The table lists the effective hole mass, band gap and effective electron mass of 11 crystals that contain calcium. All values were calculated with LDA in PySCF 2.15.1. The crystal structures had been relaxed with PBEsol before these calculations.

```
crystal    structure  hole mass (mₑ)  band gap (eV)  electron mass (mₑ)
CaF2        fluorite             1.9          7.037               0.540
Ca4SO3         Pm-3m             0.7          2.680               0.454
Ca4S3O         Pm-3m             0.6          2.128               0.387
CaS        rock salt             0.4          2.163               0.376
Sr3CaSe4       Pm-3m             0.4          2.147               0.353
Ca4TeS3        Pm-3m             0.4          1.884               0.344
CaSe       rock salt             0.4          1.900               0.340
Ca2AlSbO6      Fm-3m             0.9          2.388               0.322
Ca4Te3S        Pm-3m             0.3          1.503               0.312
CaTe       rock salt             0.3          1.368               0.309
Ca2TeS        P4/mmm             0.3          1.585               0.294
```

The effective electron mass and the band gap tend to rise together. Where the effective electron mass is larger, the band gap is mostly larger too. The tendency fails for Ca4S3O and Ca2AlSbO6. Of the two, Ca4S3O has the larger effective electron mass, with 0.387 mₑ against 0.322 mₑ. But the band gap of Ca4S3O is smaller: 2.128 eV against 2.388 eV. Consider CaS 0.376 mₑ, CaSe 0.340 mₑ, CaTe 0.309 mₑ. Only one element changes, going down its group. The effective electron mass drops each time. The band gaps here come from LDA. Such values are usually smaller than measured ones.